# Films that contain fluorine and their calculated surface energy and minimum direct gap

For 16 films that contain fluorine we calculated the surface energy and minimum direct gap with PBEsol, using SIESTA 5.4.2, and the results are collected in the table below.

```
crystal,crystal structure,film,surface energy (J/m²),minimum direct gap (eV)
CaF2(111),fluorite,9.4 Å,0.49,7.39
MgF2(100),rutile,6.9 Å,0.88,6.39
NaF(001),rock salt,9.3 Å,0.34,6.07
SrF2(311),fluorite,8.8 Å,1.07,5.55
Na2ClF(110),P4/mmm,5.3 Å,0.14,5.49
CsNbF6(11-20),R-3,12.0 Å,0.11,5.34
CsAsF6(11-20),R-3,3.7 Å,0.12,5.01
MgZnF4(100),P-42_1m,9.5 Å,0.80,4.77
CaHfO2F2(11-20),R3m,7.4 Å,0.90,4.41
PbF2(001),P4_12_12,10.0 Å,0.38,4.19
CsSO2F(010),Pnma,12.6 Å,0.22,3.90
BaSrI2F2(11-20),R-3m,4.3 Å,0.21,3.82
CdF2(110),fluorite,7.7 Å,0.69,3.02
YTeF(11-20),R-3m,4.1 Å,0.45,1.92
AgHF2(11-20),R-3m,9.2 Å,0.27,1.84
ZnCdPF(11-20),P-6m2,6.1 Å,0.51,1.37
```

Of all the crystals listed, SrF2(311) has the highest surface energy (1.07 J/m²) and CsNbF6(11-20) the lowest (0.11 J/m²). No consistent trend links the surface energy to the minimum direct gap in these data. The mean surface energy is 0.15 J/m² among the 3 crystals that contain caesium and 0.55 J/m² among those that do not.